For 7 crystals that contain sodium, the band gap and volume per atom were calculated with PBE using Quantum ESPRESSO, and the results are collected in the following table.

| crystal | structure | band gap (eV) | volume per atom (Å³) |
|---|---|---|---|
| KNaTaNbO6 | Pmmm | 1.86 | 12.8 |
| Cs2NaFeF6 | Fm-3m | 1.80 | 17.5 |
| NaNbO3 | Cmcm | 1.78 | 12.2 |
| NaBiSeS | Pmn2_1 | 0.92 | 25.3 |
| NaScTeS | P2_1/m | 0.61 | 24.8 |
| NaNbSe2 | P6_3/mmc | 0.48 | 20.8 |
| NaBi | P4/mmm | 0.00 | 29.0 |

The band gap and the volume per atom broadly move in opposite directions. Where the band gap is larger, the volume per atom is usually smaller. The trend does not hold for every pair. For NaBiSeS the band gap is 0.92 eV, larger than the 0.48 eV of NaNbSe2, but the volume per atom of NaBiSeS is 25.3 Å³, which is larger than the 20.8 Å³ found for NaNbSe2. Of the crystals listed, KNaTaNbO6 has the largest band gap (1.86 eV), while the smallest band gap belongs to NaBi (0.00 eV).